Below are 8 crystals of space group P3m1. Their product of resistivity and mean free path and elastic constant C11 come from r2SCAN calculations run in the unnamed code.

| crystal | resistivity × mean free path (×10⁻¹⁶ Ω m²) | C11 (GPa) |
|---|---|---|
| Hf2NbCN2 | 9.4 | 506.4 |
| TiWC | 52.4 | 473.1 |
| AlCuIr2 | 10.0 | 432.6 |
| HfNbN | 29.9 | 405.9 |
| Cu2AgRh | 7.8 | 263.4 |
| Al3CoRh | 9.0 | 249.1 |
| TaNbSi | 14.3 | 213.6 |
| HfMoSi | 14.8 | 207.3 |

The elastic constant C11 is highest for Hf2NbCN2 (506.4 GPa) and lowest for HfMoSi (207.3 GPa). In this table the product of resistivity and mean free path and the elastic constant C11 show no clear relation.